Computed mean nearest-neighbour distance and surface energy across films with (10-11) faces

We ran MACE-MPA-0 calculations in MACE 0.3.16 for 15 films with (10-11) faces. The table gives the resulting mean nearest-neighbour distance and surface energy for each of them.

| crystal | crystal structure | film | mean nearest-neighbour distance (Å) | surface energy (J/m²) |
|---|---|---|---|---|
| In2Ag(10-11) | P-3m1 | 8.1 Å | 2.8468 | 0.465 |
| Sn4As3(10-11) | R-3m | 10.7 Å | 2.7543 | 0.389 |
| BaSi2(10-11) | P6/mmm | 8.7 Å | 2.7148 | 0.406 |
| GeBi2Te2S2(10-11) | R-3m | 3.5 Å | 2.7021 | 0.200 |
| GeSb2Te2Se2(10-11) | R-3m | 7.1 Å | 2.6706 | 0.114 |
| Pd4Mo(10-11) | R-3m | 4.7 Å | 2.6296 | 1.636 |
| PtAs2(10-11) | P-3m1 | 13.1 Å | 2.5001 | 0.376 |
| AlCu(10-11) | R-3m | 4.8 Å | 2.4541 | 0.939 |
| Ni3S2(10-11) | R32 | 4.1 Å | 2.2322 | 0.788 |
| ZrO(10-11) | P-62m | 10.4 Å | 2.1741 | 0.901 |
| Li2SnN2(10-11) | P-3m1 | 7.5 Å | 1.9697 | 0.912 |
| Ti2O3(10-11) | R-3c | 8.3 Å | 1.9229 | 1.225 |
| TiZnO3(10-11) | R-3 | 8.4 Å | 1.8774 | 0.934 |
| Al2O3(10-11) | R-3c | 6.0 Å | 1.8183 | 1.096 |
| GeO2(10-11) | P3_121 | 6.9 Å | 1.7280 | 1.106 |

On the whole, the surface energy and the mean nearest-neighbour distance run against each other: where the surface energy is higher, the mean nearest-neighbour distance tends to be smaller. Not every crystal fits, though. Pd4Mo(10-11) has a surface energy of 1.636 J/m² against 0.912 J/m² for Li2SnN2(10-11), but its mean nearest-neighbour distance, at 2.6296 Å, is larger than the 1.9697 Å of Li2SnN2(10-11).